**Distance to the site's neighbours and change in volume per atom of point defects in crystals that contain palladium**

Calculated with SevenNet-0 in SevenNet, the distance to the site's neighbours and change in volume per atom of 9 point defects in crystals that contain palladium are summarized in the following table.

| crystal | crystal structure | defect | mean distance to neighbours (Å) | change in volume (%) |
|---|---|---|---|---|
| PdGe | Pnma | 6.25% Si | 2.6142 | −0.7 |
| GdPd2P2 | I4/mmm | Li-doped, cell of 25 atoms | 2.5081 | −0.6 |
| BaSrPd4As4 | C2/m | Zn-doped, cell of 30 atoms | 2.6810 | −0.2 |
| Pd | fcc | Pt-doped, cell of 27 atoms | 2.7917 | 0.0 |
| Co2Pd | CdI2 type | 12.5% Ga, −1% biaxial strain in the (0001) plane | 2.5770 | 0.1 |
| PdTe2 | CdI2 type | Br-doped, cell of 27 atoms | 3.0326 | 0.6 |
| PdSi | P2_13 | As-doped, cell of 32 atoms | 2.8972 | 1.0 |
| PdTe | NiAs type | Ag-doped, cell of 32 atoms | 2.9762 | 1.0 |
| Ag2PdP2O7 | C2/c | F-doped, cell of 24 atoms | 1.7914 | 3.1 |

No clear relation between distance to the site's neighbours and change in volume per atom is apparent in this table. At 3.0326 Å, the distance to the site's neighbours of Br-doped PdTe2 is the largest in the table. That of F-doped Ag2PdP2O7, 1.7914 Å, is the smallest.